Results for crystals that contain germanium: maximum zone-centre phonon frequency without LO shift and volume per atom

Below are calculated values of maximum zone-centre phonon frequency without LO shift and volume per atom for 7 crystals that contain germanium. All calculations used PET-OMat-S in UPET 0.3.1.

```
crystal              max. phonon at Γ, no LO shift (cm⁻¹)  volume per atom (Å³)
WSiGeO6 (P2)                                       968.09                  16.8
CaSc2GeO6 (Fm-3m)                                  754.30                  13.6
Si5GeSnC5 (P3)                                     756.04                  12.8
Ga2GeTe2Se2 (I-4m2)                                182.85                  25.8
CoGe (P2_13)                                       281.48                  12.5
GeSn2N4 (I-42d)                                    745.52                  14.0
Ir2SiGe (P2_1/m)                                   397.38                  15.3
```

The volume per atom does not follow the maximum zone-centre phonon frequency without LO shift in any clear way here. The extremes of volume per atom are 25.8 Å³ for Ga2GeTe2Se2 and 12.5 Å³ for CoGe.